### Calculated density of states near the Fermi level, band gap, volume per atom and Fermi velocity across crystals that contain sulfur

Below are calculated density of states near the Fermi level, band gap, volume per atom and Fermi velocity for 6 crystals that contain sulfur. The calculations used LDA and ran in CP2K 2026.2.

| crystal | structure | DOS within 0.2 eV of the Fermi level (states/eV per atom) | band gap (eV) | volume per atom (Å³) | mean Fermi velocity (×10⁵ m/s) |
|---|---|---|---|---|---|
| YS | rock salt | 0.415 | 0.000 | 19.7 | 9.5 |
| InS | rock salt | 0.470 | 0.000 | 21.2 | 8.2 |
| ZrS | P4/nmm | 0.600 | 0.000 | 16.9 | 5.7 |
| Ni2TeS | R3m | 0.577 | 0.000 | 16.2 | 5.1 |
| MoS2 | CdI2 type | 0.401 | 0.000 | 16.4 | 4.0 |
| VS2 | R-3m | 0.672 | 0.000 | 16.0 | 3.4 |

The volume per atom ranges from 16.0 Å³ for VS2 up to 21.2 Å³ for InS. As a rule, the volume per atom goes up with the Fermi velocity. It is a tendency, not a law. YS and InS go against the trend. The Fermi velocity is 9.5 ×10⁵ m/s for YS and 8.2 ×10⁵ m/s for InS. But the volume per atom is 19.7 Å³ for YS and 21.2 Å³ for InS, so it is smaller for YS. Measured volumes are usually a bit larger than those from LDA. This makes the calculated densities slightly too high.